Work function, mean nearest-neighbour distance and surface energy across films that contain carbon

These are calculated values, not measured ones: work function, mean nearest-neighbour distance and surface energy for 14 films that contain carbon, computed with PBEsol using the unnamed code.

```
crystal           crystal structure    film  work function (eV)  mean nearest-neighbour distance (Å)  surface energy (J/m²)
TiC(001)                  rock salt   8.6 Å                4.50                                 2.10                    1.9
V2C(11-20)                CdI2 type   4.3 Å                3.93                                 1.95                    3.7
Si5C3(11-20)                   P3m1   4.8 Å                4.57                                 1.82                    1.6
TiWC2(11-20)                  P-6m2   5.4 Å                4.41                                 2.02                    2.4
TaC(11-20)                  WC type  10.6 Å                4.12                                 2.17                    2.9
Ta4NbC4(001)                   I4/m   6.7 Å                3.65                                 2.13                    2.1
ZrTa2C3(100)                 P2_1/m  11.1 Å                3.53                                 2.15                    3.5
GeSn3C2(11-20)                 P3m1   5.7 Å                4.30                                 2.08                    0.5
VMoC(100)                     I-4m2   4.2 Å                4.26                                 2.07                    2.4
Ti2CS(11-20)               P6_3/mmc   7.9 Å                3.80                                 2.15                    2.5
ScTaC2(11-20)                  R-3m   6.3 Å                3.54                                 2.09                    3.3
TiV3Al2C2(11-20)               P3m1   4.4 Å                3.97                                 2.12                    2.9
Zr2NbC2N(10-10)               P-3m1   8.4 Å                3.71                                 2.14                    3.5
Zr2AlC(10-10)              P6_3/mmc   5.7 Å                4.13                                 2.35                    2.3
```

Of all entries, V2C(11-20) has the highest surface energy (3.7 J/m²), while the surface energy of GeSn3C2(11-20) is lowest (0.5 J/m²). The work function and the surface energy tend to move in opposite directions in this table.

TaC(11-20) has a larger work function than Ta4NbC4(001) (4.12 eV vs. 3.65 eV), yet the surface energy of TaC(11-20) is higher: 2.9 J/m² vs. 2.1 J/m². A close match in work function does not mean a close surface energy. GeSn3C2(11-20) and VMoC(100) have 4.30 eV and 4.26 eV, but 0.5 J/m² and 2.4 J/m².